# Comparing maximum gap near the Fermi level, maximum atomic spin moment and defect formation energy in point defects in crystals that contain silicon

Here we have 16 point defects in crystals that contain silicon, and for each one the table lists the maximum gap near the Fermi level, maximum atomic spin moment and defect formation energy, all calculated with PBEsol in VASP 6.6.1.

```
crystal     crystal structure                                                                                 defect  max. gap near the Fermi level (eV)  max. spin moment of an atom (μB)  defect formation energy (eV)
Zr3Si3N8                   R3                                             N vacancy (next to 2 Si), cell of 27 atoms                                 0.7                             0.093                         3.744
ZnSiN2                   P3m1  N vacancy (next to 1 Si), −0.75% biaxial strain in the (0001) plane, cell of 35 atoms                                 0.5                             0.145                         1.657
MgSiAs2                 I-42d                                                    Si-on-As antisite, cell of 32 atoms                                 0.7                             0.170                         1.725
Ge2SiN4                    Cc                                              N vacancy (site 3 of 4), cell of 27 atoms                                 0.7                             0.223                         3.367
Mg2SiO4                spinel                                                           Mg vacancy, cell of 27 atoms                                 4.6                             0.239                         8.347
Si2GeO6                    C2                                                      Li interstitial, cell of 37 atoms                                 3.7                             0.258                        −0.052
LuScSi2O7                  C2                                                       H interstitial, cell of 34 atoms                                 4.9                             0.260                         2.672
Mg3ZnSi4N8                 P1                                                       N interstitial, cell of 33 atoms                                 1.7                             0.261                         4.266
Si2Ge3SnN8                R3m                                                           Ge vacancy, cell of 27 atoms                                 1.0                             0.475                         7.402
Si3Ge3N8                   R3                                                           Ge vacancy, cell of 27 atoms                                 2.4                             0.499                         8.526
MgSiN2                  I-42d                                                           Si vacancy, cell of 31 atoms                                 2.3                             0.527                        11.843
Si5GeN8                    Pm                                             Si vacancy (site 5 of 5), cell of 27 atoms                                 3.6                             0.643                        11.811
TiSi2O6                  C222                                                           Ti vacancy, cell of 35 atoms                                 3.2                             0.711                        17.145
SiO2                    I-42d                                                           Si vacancy, cell of 23 atoms                                 4.3                             0.719                         8.009
CdMoSiO6                 P312                                                            O vacancy, cell of 26 atoms                                 2.0                             0.722                         3.925
Y2Si2O7                  C2/m                                                           Si vacancy, cell of 32 atoms                                 2.4                             0.789                        14.323
```

Most of the time, the crystal with the larger maximum atomic spin moment is also the one with the higher defect formation energy. Take the Li interstitial in Si2GeO6 and the N vacancy in Zr3Si3N8, though. The maximum atomic spin moment of the Li interstitial in Si2GeO6 is larger, 0.258 μB to 0.093 μB, but its defect formation energy, at −0.052 eV, is lower than the 3.744 eV of the N vacancy in Zr3Si3N8.

Now the Ti vacancy in TiSi2O6 and the Si vacancy in SiO2 are almost equal in maximum atomic spin moment, 0.711 μB and 0.719 μB, yet their defect formation energy differs clearly, 17.145 eV against 8.009 eV. Nothing in the table has a maximum atomic spin moment above that of the Si vacancy in Y2Si2O7, 0.789 μB, or below that of the N vacancy in Zr3Si3N8, 0.093 μB.